Calculated work function, density of states near the Fermi level and surface energy for films with (100) faces

The table below lists work function, density of states near the Fermi level and surface energy for 10 films with (100) faces, calculated with PBE in Quantum ESPRESSO 7.5.

```
crystal          crystal structure    film  work function (eV)  DOS within 0.2 eV of the Fermi level (states/eV per atom)  surface energy (J/m²)
PtGe(100)                     Pnma  11.7 Å                 4.8                                                       0.34                    1.3
Ir2B3(100)                    C2/m  10.5 Å                 5.3                                                       0.27                    1.3
WMo(100)                      Cmmm   6.4 Å                 4.0                                                       1.26                    3.6
Al3In(100)                  I4/mmm   6.3 Å                 4.3                                                       0.46                    0.6
MoO2(100)                 P4_2/mnm  11.7 Å                 4.7                                                       0.38                    1.2
La2AlPtSi2(100)               Imm2   8.5 Å                 3.4                                                       0.69                    1.2
SnSb(100)                    I-4m2   6.1 Å                 3.9                                                       0.51                    0.2
AuSn2Pb2(100)                 Aea2   6.9 Å                 3.8                                                       0.54                    0.4
TaSi2(100)                  I4/mmm   9.8 Å                 4.6                                                       0.64                    2.5
AlNiPdBi(100)               Pmn2_1   8.3 Å                 4.3                                                       0.51                    0.9
```

Work function and density of states near the Fermi level tend to move in opposite directions: where work function is larger, density of states near the Fermi level is usually lower. The tendency does not hold for TaSi2(100) and SnSb(100). With work function values of 4.6 eV and 3.9 eV, the density of states near the Fermi level of TaSi2(100) is higher: 0.64 states/eV per atom against 0.51 states/eV per atom.